Each of the 8 crystals that contain aluminium in this table has its elastic constant C12, density, shear modulus and elastic constant C33 given, calculated with GFN1-xTB in tblite.

| crystal | structure | C12 (GPa) | density (g/cm³) | shear modulus (GPa) | C33 (GPa) |
|---|---|---|---|---|---|
| Al6GaP7 | R3m | 43 | 2.464 | 37.96 | 134.8 |
| Al6AsP5 | R3 | 50 | 2.528 | 36.14 | 140.1 |
| Al4AsP3 | I-42m | 54 | 2.671 | 35.98 | 100.8 |
| Al2AsP | I-42d | 54 | 3.095 | 33.82 | 96.9 |
| Al8As5P3 | R3m | 47 | 3.296 | 31.45 | 126.2 |
| AlGa2As3 | P3m1 | 38 | 4.665 | 28.22 | 106.3 |
| AlGa5SbAs5 | P3m1 | 56 | 4.925 | 20.12 | 120.5 |
| YAl2Ga5O12 | R3 | 129 | 5.423 | 27.14 | 197.8 |

The shear modulus ranges from 20.12 GPa for AlGa5SbAs5 up to 37.96 GPa for Al6GaP7. Crystals with a higher density mostly have a lower shear modulus. YAl2Ga5O12 and AlGa5SbAs5 go against this. YAl2Ga5O12 has the higher density, 5.423 g/cm³ to 4.925 g/cm³, while its shear modulus of 27.14 GPa is higher than the 20.12 GPa of AlGa5SbAs5. Split the table: 5 crystals contain phosphorus. Their mean shear modulus is 35.07 GPa, against 25.16 GPa for the rest.